The table below lists the density of states near the Fermi level, Fermi velocity and lattice parameter a of 7 crystals of the CdI2 type. All values were calculated with rVV10 in VASP.

```
crystal  DOS within 0.2 eV of the Fermi level (states/eV per atom)  mean Fermi velocity (×10⁵ m/s)  a (Å)
HfTe2                                                        0.262                            3.85  4.019
TiCl2                                                        0.761                            2.82  3.327
FeI2                                                         1.141                            0.98  4.046
Se2C                                                         0.696                            5.16  3.162
ReTe2                                                        0.723                            3.19  3.850
WTe2                                                         0.382                            3.47  3.601
PdTe2                                                        0.518                            6.16  4.141
```

The lattice parameter a and the Fermi velocity did not appear to be related in any clear way. At the top end, the lattice parameter a of PdTe2 was 4.141 Å. At the bottom end was Se2C, with a lattice parameter a of 3.162 Å.